We calculated elastic constant C11, elastic constant C12 and Fermi velocity for 12 crystals that contain zinc with PBE, using SIESTA 5.4.2. The table gives the results.

```
crystal                C11 (GPa)  C12 (GPa)  mean Fermi velocity (×10⁵ m/s)
Zn3Mo (Cu3Au type)         244.9        113                            4.80
ZnAlCo (half-Heusler)      163.3         90                            5.39
Zn3W (Cu3Au type)          257.6        125                            5.84
ZnCuO2 (P4/mmm)            359.7        217                            5.90
ScZn2Au (Heusler)          127.1        104                            6.48
ZnPtGe2 (P-3m1)            108.3         74                            7.64
ZnGa2Pt (P-3m1)             78.3         80                            8.52
LuMgZn2 (Heusler)          119.8         59                            8.54
ZnAlPd (half-Heusler)      103.8         96                           10.29
ZnAu3 (Cu3Au type)         145.7        127                           10.56
ZnAlAu (half-Heusler)      104.2         87                           12.03
LiZn2Au (Heusler)           92.4         92                           13.05
```

The highest Fermi velocity is found for LiZn2Au and the lowest Fermi velocity for Zn3Mo, at 13.05 ×10⁵ m/s and 4.80 ×10⁵ m/s. Crystals with a higher elastic constant C11 mostly have a lower Fermi velocity. One exception is ZnAu3 compared with ZnPtGe2: its elastic constant C11 is higher (145.7 GPa against 108.3 GPa), but its Fermi velocity is higher (10.56 ×10⁵ m/s against 7.64 ×10⁵ m/s). Of the crystals listed, 4 contain gold. Their mean Fermi velocity is 10.53 ×10⁵ m/s, compared with 7.11 ×10⁵ m/s for the others.